What follows is a table of mean nearest-neighbour distance, formation energy and density for 14 crystals of space group R-3m, computed with PET-OMat-S in UPET.

| crystal | mean nearest-neighbour distance (Å) | formation energy (eV/atom) | density (g/cm³) |
|---|---|---|---|
| YScAl2N4 | 2.17 | -1.4026 | 4.710 |
| Sc2Al2InN5 | 2.18 | -1.1401 | 5.152 |
| FePtSi4 | 2.33 | -0.4058 | 6.942 |
| YPt3B | 2.33 | -0.7731 | 13.918 |
| Co3Pd2Si10 | 2.34 | -0.3564 | 5.256 |
| Li4PCl | 2.45 | -1.0261 | 1.419 |
| Al2Cu3Ru3 | 2.50 | -0.0913 | 8.667 |
| Li2Zn4NiPt | 2.54 | -0.4060 | 8.162 |
| Fe4Pd3 | 2.56 | 0.0275 | 9.407 |
| Mg6AsP3 | 2.61 | -0.4819 | 2.330 |
| K3NaFeCl6 | 2.71 | -1.7134 | 2.058 |
| KCrSe2 | 2.76 | -0.8287 | 4.314 |
| CdPb3S4 | 2.92 | -0.5306 | 7.047 |
| Mg3ZnTe4 | 2.96 | -0.6396 | 5.157 |

In general, a higher density comes with a higher formation energy in this table. Not every crystal follows the trend. For YPt3B the density is 13.918 g/cm³, higher than the 5.256 g/cm³ of Co3Pd2Si10, and still its formation energy (-0.7731 eV/atom) is lower than that of Co3Pd2Si10 (-0.3564 eV/atom). Another case that goes against the trend is Sc2Al2InN5 versus Mg6AsP3. Sc2Al2InN5 has the higher density (5.152 g/cm³ against 2.330 g/cm³), yet its formation energy of -1.1401 eV/atom is lower than the -0.4819 eV/atom of Mg6AsP3. Mean density: 9.674 g/cm³ for the 3 crystals that contain platinum, 5.047 g/cm³ for all the others.